Elastic constant C13, formation energy and lattice parameter a of crystals of space group I-42m that contain selenium

Computed with PBEsol (unnamed code): elastic constant C13, formation energy and lattice parameter a for 9 crystals of space group I-42m that contain selenium.

\begin{tabular}{lrrr}
\hline
crystal & C13 (GPa) & formation energy (eV/atom) & a (Å) \\
\hline
In4GeSb2Se & 34.97 & -0.12 & 6.3399 \\
Ga4GeSb2Se & 38.55 & -0.17 & 5.9306 \\
Ag2HgSnSe4 & 48.67 & -0.21 & 6.0078 \\
CdAg2GeSe4 & 50.48 & -0.26 & 5.8691 \\
AlAgHg2Se4 & 49.55 & -0.39 & 6.0147 \\
GaCd2AgSe4 & 48.82 & -0.49 & 6.0023 \\
MgCd2HgSe4 & 44.88 & -0.63 & 6.0457 \\
Mg2ZnCdSe4 & 45.20 & -0.91 & 5.9109 \\
Ca2GaAgSe4 & 40.20 & -1.03 & 6.1728 \\
\hline
\end{tabular}

I see no consistent link between the formation energy and the elastic constant C13 in these data. Averaged over the 3 crystals that contain germanium, the formation energy is -0.18 eV/atom, against -0.61 eV/atom for the rest.